Table of gap between filled and empty levels and distance to the site's neighbours for point defects in crystals that contain selenium

Calculated values of gap between filled and empty levels and distance to the site's neighbours are tabulated for 7 point defects in crystals that contain selenium. The method is PBEsol and the unnamed program.

```
crystal     crystal structure                      defect  gap between filled and empty levels (eV)  mean distance to neighbours (Å)
Zn6Te3SeS2               P31m  Ga-doped, cell of 36 atoms                                      0.00                             2.60
ZnInAsSe                  R3m  Cd-doped, cell of 28 atoms                                      0.07                             2.66
BaAgSeF                P4/nmm  Sr-doped, cell of 32 atoms                                      1.23                             2.46
SnPb3Se4                Pm-3m                    12.5% Cl                                      0.00                             3.08
Ag2SeO4                  Fddd  Li-doped, cell of 28 atoms                                      0.41                             2.42
CuBSe2                  I-42d   I-doped, cell of 32 atoms                                      0.20                             2.44
Pb6Te2Se3S               C2/m                    11.1% Cl                                      0.00                             3.17
```

On the whole, the distance to the site's neighbours is smaller where the gap between filled and empty levels is larger. The tendency does not hold for Cd-doped ZnInAsSe and Ga-doped Zn6Te3SeS2. Although Cd-doped ZnInAsSe has the larger gap between filled and empty levels of the two (0.07 eV, 0.00 eV), its distance to the site's neighbours of 2.66 Å is larger than the 2.60 Å of Ga-doped Zn6Te3SeS2.